On the maximum shift of a host atom, outward shift of the neighbours and defect formation energy of point defects in crystals that contain germanium

This table holds calculated maximum shift of a host atom, outward shift of the neighbours and defect formation energy for 12 point defects in crystals that contain germanium, obtained with PET-MAD-S 1.6 in UPET.

| crystal | crystal structure | defect | max. shift of a host atom (Å) | mean outward shift of neighbours (Å) | defect formation energy (eV) |
|---|---|---|---|---|---|
| Si3Ge4Sn | Amm2 | Sn vacancy, cell of 31 atoms | 0.6 | -0.415 | 2.28 |
| Si3Ge2C | I-4m2 | Si vacancy (next to 2 Ge and 2 Si), cell of 29 atoms | 0.5 | -0.332 | 1.64 |
| Ge7C | P3m1 | C-on-Ge antisite (site 3 of 7), cell of 32 atoms | 0.4 | -0.308 | 2.34 |
| Si2GeSnC2 | P3m1 | C-on-Ge antisite, cell of 24 atoms | 0.2 | -0.243 | -0.17 |
| SiGe2C | Cm | C vacancy (site 1 of 2), cell of 31 atoms | 0.2 | -0.117 | 1.03 |
| Cu2GeSe3 | Cc | Cu-on-Ge antisite, cell of 36 atoms | 0.1 | -0.046 | 0.21 |
| Si3Ge | R3m | Si-on-Ge antisite (site 1 of 2), cell of 32 atoms | 0.0 | -0.036 | -0.01 |
| W4Si7Ge | Amm2 | Si vacancy (site 4 of 5), cell of 35 atoms | 0.2 | -0.036 | 1.68 |
| WMoSi2Ge2 | P4mm | Si vacancy (next to 5 Ge, 4 Mo and 1 W), cell of 23 atoms | 0.2 | -0.031 | 1.60 |
| W3Si5Ge | Fmm2 | W vacancy (next to 1 Ge and 9 Si), cell of 26 atoms | 0.1 | -0.013 | 3.38 |
| GeP3 | R-3m | Ge-on-P antisite, cell of 32 atoms | 0.1 | 0.057 | 0.42 |
| Zr2Ge2PCl | P4mm | Cl-on-P antisite, cell of 24 atoms | 0.1 | 0.091 | -0.85 |

A larger maximum shift of a host atom tended to go with a smaller outward shift of the neighbours. A counterexample was the Si vacancy in WMoSi2Ge2 compared with the Cu-on-Ge antisite in Cu2GeSe3. Its maximum shift of a host atom of 0.2 Å exceeded the 0.1 Å of the Cu-on-Ge antisite in Cu2GeSe3, but its outward shift of the neighbours of -0.031 Å was larger than the -0.046 Å of the Cu-on-Ge antisite in Cu2GeSe3. Of all entries, the outward shift of the neighbours was largest for the Cl-on-P antisite in Zr2Ge2PCl (0.091 Å) and smallest for the Sn vacancy in Si3Ge4Sn (-0.415 Å). We considered neutral defects only, and their energies refer to the pure elements as the source and sink of atoms.